### Results for crystals that contain zinc: shear modulus and density

The table lists the shear modulus and density of 12 crystals that contain zinc, calculated with r2SCAN in the unnamed plane-wave code.

| crystal | shear modulus (GPa) | density (g/cm³) |
|---|---|---|
| La4MgZn3 (Im-3m) | 25 | 5.9 |
| MgHf2ZnO6 (R3) | 66 | 7.8 |
| ZnAl2SiAs4 (I-42m) | 46 | 4.2 |
| ZnGeP2 (I-42d) | 55 | 4.2 |
| MgZnGe2O6 (R3) | 89 | 5.6 |
| HfZn2 (cubic Laves) | 68 | 10.6 |
| MgZn2Se3 (P3m1) | 24 | 4.5 |
| ZnHgSe2 (P6_3mc) | 20 | 6.8 |
| ZnO (P6_3mc) | 41 | 5.7 |
| ZnNi2Si (Heusler) | 53 | 7.9 |
| MgZnHgO3 (P3m1) | 25 | 7.0 |
| ZnGaCuS3 (Cm) | 37 | 4.3 |

The density of MgZnGe2O6 (5.6 g/cm³) is close to that of ZnO (5.7 g/cm³). Their shear modulus, however, differs clearly, at 89 GPa against 41 GPa. The shear modulus does not rise or fall with the density in any consistent manner here.